## Worked example: maximum shift of a host atom and defect formation energy of sulfur interstitials

In this exercise we look at 21 sulfur interstitials. For each one, the maximum shift of a host atom and defect formation energy were calculated with PBEsol, using VASP.

```
crystal	crystal structure	defect	max. shift of a host atom (Å)	defect formation energy (eV)
SrMg2CS	P3m1	S interstitial, cell of 31 atoms	0.61	-0.372
ZrSnSe2S2	Cm	S interstitial, cell of 25 atoms	1.66	-0.046
Mg3ZnTe2S2	Cmm2	S interstitial, cell of 33 atoms	1.91	0.134
Mg6Te4SeS	C2/m	S interstitial, cell of 37 atoms	0.99	0.376
Tl3SbS3	R3m	S interstitial, cell of 29 atoms	1.28	0.432
TiS2	Fd-3m	S interstitial, cell of 25 atoms	1.09	1.133
Mg6SeS5	P3m1	S interstitial, cell of 37 atoms	1.47	1.140
Zn2Cd2Se3S	Pm	S interstitial, cell of 33 atoms	1.17	1.142
Pb5Se2S3	R-3m	S interstitial, cell of 31 atoms	1.01	1.285
ZnCd6S7	Cm	S interstitial, cell of 29 atoms	1.12	1.441
RbCu4S3	P4/mmm	S interstitial, cell of 33 atoms	0.97	1.442
CdZnS2	P-4m2	S interstitial, cell of 33 atoms	1.13	1.515
CrCuS2	R3m	S interstitial, cell of 29 atoms	0.59	1.620
ZnCu2SnSe2S2	Fmm2	S interstitial, cell of 33 atoms	1.10	1.708
Cu2ZnSnS4	I-42m	S interstitial, cell of 33 atoms	0.80	1.976
CuRh2S4	spinel	S interstitial, cell of 29 atoms	0.90	2.006
NaS	P6_3/mmc	S interstitial, +1% biaxial strain in the (0001) plane, cell of 33 atoms	1.32	2.242
Al2S3	R-3c	S interstitial, cell of 31 atoms	0.78	2.661
Co3S4	Fd-3m	S interstitial, cell of 29 atoms	1.31	3.413
TiS	NiAs type	S interstitial, cell of 37 atoms	1.04	3.683
ZnS	zinc blende	S interstitial, cell of 33 atoms	1.05	3.980
```

If we sort by maximum shift of a host atom, the S interstitial in Mg3ZnTe2S2 comes out on top with 1.91 Å and the S interstitial in CrCuS2 ends up last with 0.59 Å. Comparing defect formation energy with maximum shift of a host atom, we find no clear relation between the two in this table. The mean maximum shift of a host atom is 0.87 Å for the 5 crystals that contain copper and 1.18 Å for those that do not.

All defects here are neutral. Their energies refer to atoms exchanged with the pure elements.